The mean nearest-neighbour distance, formation energy and density of 8 crystals of space group P-3m1 were computed with AM05 in SIESTA. The table collects the results.

```
crystal    mean nearest-neighbour distance (Å)  formation energy (eV/atom)  density (g/cm³)
BaCd2Sb2                                  3.02                      -0.540             6.30
SrCd2Sb2                                  2.98                      -0.500             6.14
CaCd2Sb2                                  2.95                      -0.432             5.98
GeSn2Se3                                  2.92                      -0.409             5.97
ScGaCu2O4                                 1.89                      -1.874             5.35
Mg4ZnCdO6                                 2.14                      -2.222             5.05
LiCu3Si2                                  2.40                       0.211             5.01
GeSn2S3                                   2.81                      -0.442             4.97
```

- The highest density in the table is that of BaCd2Sb2, 6.30 g/cm³. The lowest is that of GeSn2S3, 4.97 g/cm³.
- Crystals with a higher density mostly have a larger mean nearest-neighbour distance as well.
- ScGaCu2O4 and GeSn2S3 go against this tendency. The density of ScGaCu2O4 is higher (5.35 g/cm³ against 4.97 g/cm³), yet its mean nearest-neighbour distance is smaller (1.89 Å against 2.81 Å).
- The mean density is 6.14 g/cm³ over the 3 crystals that contain antimony and 5.27 g/cm³ over the remaining ones.
- Replacing one element by the next in its group raises the density each time: CaCd2Sb2 5.98 g/cm³, SrCd2Sb2 6.14 g/cm³, BaCd2Sb2 6.30 g/cm³.